The table holds the ionisation energy, electron affinity and band gap of 9 films that contain cadmium. All values are my own calculations with PBE, run in GPAW 26.7.0. The crystal structures were relaxed beforehand with r2SCAN, not with the method used here.

```
crystal          crystal structure    film  ionisation energy (eV)  electron affinity (eV)  band gap (eV)
CdO(110)               zinc blende   7.2 Å                   5.658                     5.0            0.6
CdSb(010)                     Pbca   8.3 Å                   4.463                     3.8            0.7
HgCdTe2(11-20)                 R3m   9.4 Å                   5.056                     4.0            1.0
MgCd2Te2Se(010)                 Cm  11.2 Å                   5.579                     3.9            1.7
CdHgS2(100)                 Pmn2_1   6.3 Å                   5.925                     4.2            1.7
ZnCdSe2(11-20)                P3m1   8.2 Å                   5.825                     4.0            1.8
ZnCdTe2(11-20)                P3m1   8.8 Å                   5.357                     3.5            1.8
Cd2PI(11-20)                  P3m1   4.3 Å                   5.543                     3.3            2.3
CsCdBr3(10-10)            P6_3/mmc  19.8 Å                   5.738                     2.7            3.0
```

The largest band gap here belongs to CsCdBr3(10-10), at 3.0 eV. At the other end is CdO(110), with 0.6 eV. Crystals with a larger band gap mostly have a smaller electron affinity, though not without exceptions. An exception I find is CdHgS2(100), whose band gap (1.7 eV) is larger than that of CdSb(010) (0.7 eV) while its electron affinity (4.2 eV) is larger than that of CdSb(010) (3.8 eV).